Below are the band gap, volume per atom and formation energy of 12 crystals that contain boron, all calculated with optB88-vdW using CP2K 2026.2.

| crystal | structure | band gap (eV) | volume per atom (Å³) | formation energy (eV/atom) |
|---|---|---|---|---|
| B2AsN | P-6m2 | 0.518 | 13.6 | 0.61 |
| B2AsN | Cmm2 | 0.688 | 14.2 | 0.04 |
| LaBC | I4mm | 0.000 | 18.9 | −0.02 |
| AlGa2B3As3N3 | P-62m | 0.730 | 16.5 | −0.03 |
| LaCd2Ru2B | P4/mmm | 0.000 | 18.9 | −0.13 |
| Ga5BSb2N4 | P3m1 | 0.000 | 16.0 | −0.21 |
| Ga5BAs2N4 | P3m1 | 0.000 | 14.1 | −0.28 |
| AlBAsN | Cm | 0.000 | 14.1 | −0.39 |
| ScB3N4 | Imm2 | 0.000 | 10.7 | −0.64 |
| GaB4N5 | R3m | 2.441 | 7.1 | −0.94 |
| AlB3N4 | Imm2 | 2.647 | 10.5 | −1.04 |
| BN | Fmm2 | 3.554 | 9.1 | −1.44 |

The highest formation energy in the table belongs to B2AsN (P-6m2) (0.61 eV/atom), the lowest to BN (−1.44 eV/atom). Where the formation energy is higher, the volume per atom is mostly larger too.

Against this trend, B2AsN (P-6m2) has a volume per atom of 13.6 Å³, which is smaller than the 18.9 Å³ of LaCd2Ru2B, although its formation energy of 0.61 eV/atom is higher than the −0.13 eV/atom of LaCd2Ru2B. Crystals that contain arsenic (5 of them) average −0.01 eV/atom in formation energy, while the others average −0.63 eV/atom.